**Results for crystals of space group I4/mmm: c-axis Drude plasma energy, formation energy and c-axis product of resistivity and mean free path**

I ran PBEsol calculations in VASP 6.6.1 for 12 crystals of space group I4/mmm, and the table gives the resulting c-axis Drude plasma energy, formation energy and c-axis product of resistivity and mean free path. For clarity, the mean atomic mass is derived from the formula and is not a calculated result.

```
crystal   c-axis Drude plasma energy (eV)  mean atomic mass (u)  formation energy (eV/atom)  c-axis product of resistivity and mean free path (×10⁻¹⁶ Ω m²)
AgRu3                               4.128                 102.8                      0.5384                                                          12.323
TaNi2                               3.934                  99.4                     -0.3462                                                          14.906
CaNi2Ge2                            5.327                  60.5                     -0.5889                                                          11.086
SrNi2As2                            5.111                  71.0                     -0.7058                                                          11.165
LaAu2B2                             5.059                 110.9                     -0.1257                                                          12.618
BaRh2As2                            4.260                  98.6                     -0.8446                                                          14.452
InAu3                               7.053                 176.4                     -0.1335                                                          12.123
TlNi2Se2                            3.098                  95.9                     -0.2733                                                          18.620
Na2PdH2                             0.761                  30.9                     -0.2565                                                         551.490
NiCu2Ag                             6.344                  73.4                      0.1187                                                           7.839
Ta2Mo3                              6.682                 129.9                     -0.1864                                                           9.075
Au3Pd                               7.250                 174.3                     -0.0804                                                           9.773
```

Na2PdH2 shows the lowest c-axis Drude plasma energy (0.761 eV), and Au3Pd the highest (7.250 eV). Crystals with a larger c-axis product of resistivity and mean free path tend to have a lower c-axis Drude plasma energy, although the trend is not strict. Compare InAu3 with CaNi2Ge2. The c-axis product of resistivity and mean free path is 12.123 ×10⁻¹⁶ Ω m² for InAu3 and 11.086 ×10⁻¹⁶ Ω m² for CaNi2Ge2, so it is larger for InAu3, yet the c-axis Drude plasma energy of InAu3, 7.053 eV, is higher than the 5.327 eV of CaNi2Ge2. Au3Pd and NiCu2Ag form a further exception: Au3Pd has the larger c-axis product of resistivity and mean free path (9.773 ×10⁻¹⁶ Ω m² against 7.839 ×10⁻¹⁶ Ω m²), yet its c-axis Drude plasma energy of 7.250 eV is higher than the 6.344 eV of NiCu2Ag. For AgRu3 the c-axis product of resistivity and mean free path is 12.323 ×10⁻¹⁶ Ω m², and for InAu3 it is 12.123 ×10⁻¹⁶ Ω m², so the two are close. Their c-axis Drude plasma energies, however, are 4.128 eV and 7.053 eV.